Maximum zone-centre phonon frequency without LO shift and mean nearest-neighbour distance of crystals that contain potassium

Calculated values of maximum zone-centre phonon frequency without LO shift and mean nearest-neighbour distance for 10 crystals that contain potassium follow. All runs used r2SCAN in the unnamed plane-wave code.

```
crystal	structure	max. phonon at Γ, no LO shift (cm⁻¹)	mean nearest-neighbour distance (Å)
KLaRu2O6	Amm2	830	2.0773
K2TaVO6	P4/mmm	792	2.0759
KLaHf2O6	Amm2	780	2.1911
K4PBr	R-3m	222	3.2283
KH	rock salt	480	2.8292
KTe2O6	Fd-3m	600	2.1042
KLiTa2O6	R32	943	2.0761
KTi2PC	P4mm	578	2.3290
K2CrO4	Cmcm	964	1.9471
KCdCO3F	P-6m2	1470	1.7572
```

- The mean nearest-neighbour distance is largest for K4PBr (3.2283 Å) and smallest for KCdCO3F (1.7572 Å).
- Mean nearest-neighbour distance and maximum zone-centre phonon frequency without LO shift mostly move in opposite directions here.
- One exception: KLaRu2O6 has a larger mean nearest-neighbour distance than K2TaVO6 (2.0773 Å against 2.0759 Å), while its maximum zone-centre phonon frequency without LO shift is higher (830 cm⁻¹ against 792 cm⁻¹).